### Point defects in crystals that contain germanium and their maximum gap near the Fermi level and distance to the site's neighbours

Below, 11 point defects in crystals that contain germanium are listed together with their maximum gap near the Fermi level and distance to the site's neighbours. All values were computed in CP2K with LDA.

```json
[
  {"crystal": "Ge3Sn3N8", "crystal structure": "Pm", "defect": "6.25% C", "max. gap near the Fermi level (eV)": 0.220, "mean distance to neighbours (Å)": 1.9912},
  {"crystal": "Si3Ge2", "crystal structure": "R-3m", "defect": "B-doped, cell of 30 atoms", "max. gap near the Fermi level (eV)": 0.358, "mean distance to neighbours (Å)": 2.0976},
  {"crystal": "Si13Ge", "crystal structure": "R3m", "defect": "2.56% P", "max. gap near the Fermi level (eV)": 0.253, "mean distance to neighbours (Å)": 2.3202},
  {"crystal": "ZnGeP2", "crystal structure": "I-42d", "defect": "Ga-doped, cell of 40 atoms", "max. gap near the Fermi level (eV)": 1.079, "mean distance to neighbours (Å)": 2.3481},
  {"crystal": "CdGeO3", "crystal structure": "R-3", "defect": "12.5% Sb", "max. gap near the Fermi level (eV)": 1.486, "mean distance to neighbours (Å)": 2.3601},
  {"crystal": "GeS2", "crystal structure": "–", "defect": "25% In, sheet", "max. gap near the Fermi level (eV)": 1.368, "mean distance to neighbours (Å)": 2.4203},
  {"crystal": "Si7Ge", "crystal structure": "Pm", "defect": "Sn-doped, cell of 32 atoms", "max. gap near the Fermi level (eV)": 0.218, "mean distance to neighbours (Å)": 2.5071},
  {"crystal": "MgGeP2", "crystal structure": "I-42d", "defect": "Sb-doped, cell of 32 atoms", "max. gap near the Fermi level (eV)": 1.029, "mean distance to neighbours (Å)": 2.5722},
  {"crystal": "GeBi2Sb2Te7", "crystal structure": "P3m1", "defect": "Zr-doped, cell of 36 atoms", "max. gap near the Fermi level (eV)": 0.329, "mean distance to neighbours (Å)": 2.9159},
  {"crystal": "Ge4SnTe4S", "crystal structure": "R3m", "defect": "25% Br", "max. gap near the Fermi level (eV)": 0.283, "mean distance to neighbours (Å)": 2.9754},
  {"crystal": "Ge2Sb2Te5", "crystal structure": "P-3m1", "defect": "20% Br", "max. gap near the Fermi level (eV)": 0.456, "mean distance to neighbours (Å)": 3.0445}
]
```

Neither a rising nor a falling trend of the distance to the site's neighbours with the maximum gap near the Fermi level can be identified in these data. With 1.486 eV, CdGeO3 with 12.5% Sb has the largest maximum gap near the Fermi level of all entries, whereas the maximum gap near the Fermi level of Sn-doped Si7Ge, 0.218 eV, is the smallest.